## Density and volume per atom of crystals that contain vanadium from calculation

Calculations with PET-OMAD-S in UPET supply the density and volume per atom of the 17 crystals that contain vanadium gathered in the following table.

| crystal | density (g/cm³) | volume per atom (Å³) |
|---|---|---|
| VW (Fd-3m) | 13.54 | 14.39 |
| Hf2TaVC2 (Cm) | 12.13 | 13.98 |
| Zr2VWN4 (Cm) | 9.20 | 10.68 |
| MgVOs2C4 (P4mm) | 9.15 | 11.43 |
| HfVB4 (Immm) | 8.59 | 8.78 |
| VTlC2 (R3m) | 8.18 | 14.17 |
| NbV (CsCl type) | 7.82 | 15.28 |
| NbV2N3 (P-6) | 6.61 | 9.92 |
| V2CN (P4/mmm) | 6.19 | 8.58 |
| VCu3O4 (I-42m) | 5.64 | 11.26 |
| Sr3V2O7 (I4/mmm) | 5.47 | 12.05 |
| VP (NiAs type) | 5.29 | 12.87 |
| V2SiC (R-3m) | 5.26 | 11.20 |
| LaYV2O8 (I-4) | 5.06 | 12.52 |
| Ti5V (P-62m) | 5.00 | 16.07 |
| V2ZnCdO7 (C2) | 4.58 | 12.91 |
| VSiC2 (P3m1) | 3.95 | 10.83 |

Here the volume per atom and the density appear to vary independently of each other. In terms of quantities per atom, density is the mean atomic mass divided by the volume per atom. Expressed in u and Å³, this ratio times 1.6605 yields g/cm³. Of the crystals listed, VW has the highest density, 13.54 g/cm³, and VSiC2 the lowest, 3.95 g/cm³.